Comparing point defects in crystals that contain germanium by change in volume per atom and distance to the site's neighbours

Each row of the table is one of 15 point defects in crystals that contain germanium, with its change in volume per atom and distance to the site's neighbours as obtained from PET-OMat-S calculations in UPET.

\begin{tabular}{lrrrr}
\hline
crystal & crystal structure & defect & change in volume (\%) & mean distance to neighbours (Å) \\
\hline
Pd2Pt2GeSn & Pmmm & 12.5\% In & 2.3 & 2.840 \\
MgGeN2 & Pna2\_1 & 12.5\% C & 2.2 & 2.055 \\
Si3Ge & P-6m2 & 16.7\% P & -0.2 & 2.358 \\
SiGe3 & C2/m & 8.33\% Bi & 5.5 & 2.724 \\
Ge3SnTe3Se & Pm & In-doped, cell of 32 atoms & -0.6 & 3.142 \\
Hf5Ge3 & P6\_3/mcm & Ta-doped, cell of 32 atoms & -0.6 & 3.197 \\
Co4SiGe3 & R3 & 25\% Fe, −1\% biaxial strain in the (0001) plane & -0.1 & 2.605 \\
SiGe5Sn2 & P3m1 & 5\% Ga & -0.3 & 2.552 \\
Y2Ge2O7 & C2/m & Hf-doped, cell of 33 atoms & -2.3 & 2.097 \\
Pt4SiGe3 & Pm & 12.5\% Ag & 1.9 & 2.786 \\
GePb2C & R3m & 14.3\% N & 0.7 & 2.439 \\
Si7Ge3 & Imm2 & 7.14\% Ga & 1.2 & 2.416 \\
Ni3PtSiGe & P3m1 & 25\% Pd & -0.8 & 2.557 \\
Mn2IrGe & F-43m & 25\% Sb & 3.4 & 2.653 \\
Fe3Ge & Fm-3m & Ga-doped, cell of 32 atoms & 0.2 & 2.490 \\
\hline
\end{tabular}

At 5.5 %, the change in volume per atom of SiGe3 with 8.33% Bi is the largest in this set, while Hf-doped Y2Ge2O7 has the smallest change in volume per atom, -2.3 %. For these crystals, the change in volume per atom does not follow the distance to the site's neighbours in any clear way.